**Calculated minimum direct gaps of crystals that contain magnesium**

The table lists the minimum direct gaps of 17 crystals that contain magnesium, calculated with PBE0 in VASP. All crystal structures were relaxed beforehand with r2SCAN. The column of mean atomic masses follows from the formulas and requires no calculation of the crystals.

| crystal | mean atomic mass (u) | minimum direct gap (eV) |
|---|---|---|
| NaMgBi (P4/nmm) | 85.4 | 1.4 |
| RbMgBi (P4/nmm) | 106.3 | 1.6 |
| MgAg2SnS4 (Ama2) | 60.9 | 2.1 |
| Mg3As2 (Pn-3m) | 44.6 | 2.3 |
| Mg2Ge (antifluorite) | 40.4 | 2.4 |
| Mg2BeCd2HgSe6 (Pm) | 79.7 | 2.7 |
| Mg4Te3Se (P-43m) | 69.9 | 3.7 |
| MgZnO2 (R3m) | 30.4 | 4.1 |
| MgSe (rock salt) | 51.6 | 4.2 |
| Mg6Se5S (R3) | 47.7 | 4.4 |
| MgHfO3 (P4mm) | 50.2 | 4.6 |
| Mg4IBr7 (Cm) | 65.3 | 4.7 |
| Mg5SeS4 (I-4m2) | 32.9 | 4.8 |
| MgZrO3 (P4mm) | 32.7 | 4.9 |
| Mg2ZnO3 (P6_3/mmc) | 27.0 | 5.1 |
| MgSc4ZnO8 (F-43m) | 28.4 | 6.1 |
| MgSiO3 (C2/c) | 20.1 | 7.5 |

In general, the mean atomic mass is lower where the minimum direct gap is larger. An exception is Mg4IBr7: its minimum direct gap is larger than that of Mg2Ge (4.7 eV against 2.4 eV), yet its mean atomic mass is higher (65.3 u against 40.4 u). Of the crystals in the table, MgSiO3 has the largest minimum direct gap (7.5 eV) and NaMgBi the smallest minimum direct gap (1.4 eV). The mean minimum direct gap is 5.4 eV over the 6 entries that contain oxygen and 3.1 eV over all other entries.